### Computed defect formation energy and gap between filled and empty levels of point defects in crystals that contain antimony

The following table holds the defect formation energy and gap between filled and empty levels of 8 point defects in crystals that contain antimony. All values come from calculations with PBE in VASP.

```
crystal	crystal structure	defect	defect formation energy (eV)	gap between filled and empty levels (eV)
Sb4Te3Se3	Pm	Se-on-Te antisite (site 3 of 3), cell of 30 atoms	-0.15	0.18
Al3SbAs2	P3m1	As-on-Sb antisite (site 2 of 2), cell of 36 atoms	-0.83	0.45
Al3Sb2As	P-4m2	Sb vacancy (site 3 of 3), cell of 23 atoms	3.26	0.00
In4SbP3	P3m1	Sb-on-In antisite (site 3 of 4), cell of 32 atoms	1.63	0.00
In4Sb3As	P-43m	Sb vacancy, cell of 31 atoms	2.28	0.00
Al2SbAs	R3m	Sb-on-As antisite, cell of 28 atoms	0.52	0.55
Al4Sb3As	P-43m	As-on-Sb antisite, cell of 32 atoms	-0.54	0.76
Al6Sb2As3P	Cm	As vacancy (site 3 of 3), cell of 35 atoms	3.97	0.00
```

Sorting by gap between filled and empty levels, we find that the defect formation energy mostly falls as the gap between filled and empty levels rises. A case that does not fit is the comparison of the Sb-on-As antisite in Al2SbAs (gap between filled and empty levels 0.55 eV, defect formation energy 0.52 eV) with the Se-on-Te antisite in Sb4Te3Se3 (gap between filled and empty levels 0.18 eV, defect formation energy -0.15 eV), where the larger gap between filled and empty levels is accompanied by a higher defect formation energy. Grouping the 5 crystals that contain aluminium gives a mean gap between filled and empty levels of 0.35 eV. Outside this group the mean is 0.06 eV. We treat all defects as neutral and compute their energies for atoms exchanged with the pure elements.